Mean nearest-neighbour distance, minimum direct gap and density of crystals of three elements

Calculation setup: LDA, code Quantum ESPRESSO. The table gives mean nearest-neighbour distance, minimum direct gap and density for 9 crystals of three elements. The average atomic mass column is taken from the chemical formula, not computed.

```
crystal           mean nearest-neighbour distance (Å)  mean atomic mass (u)  minimum direct gap (eV)  density (g/cm³)
AlHO2 (Pmn2_1)                                   1.37                 15.00                     6.41             3.67
AlBN2 (P3m1)                                     1.63                 16.45                     5.46             3.42
K2SiF6 (Fm-3m)                                   1.93                 24.47                     7.85             3.11
ZrTiO4 (Cmmm)                                    1.97                 33.85                     2.30             4.99
Mg2CdO3 (P-3m1)                                  2.13                 34.84                     2.35             5.66
Al3InP4 (P-4m2)                                  2.37                 39.96                     1.42             3.15
NaMgAs (P4/nmm)                                  2.74                 40.74                     1.07             3.10
KCuTe (P6_3/mmc)                                 2.84                 76.75                     0.74             4.80
Ba2SbCl (R-3m)                                   3.31                107.97                     0.71             4.96
```

Ranked by mean nearest-neighbour distance or ranked by mean atomic mass, the list comes out the same. The largest mean nearest-neighbour distance in the table belongs to Ba2SbCl (3.31 Å), the smallest to AlHO2 (1.37 Å). With LDA, volumes are usually a bit smaller than measured. The densities are a bit high as a result.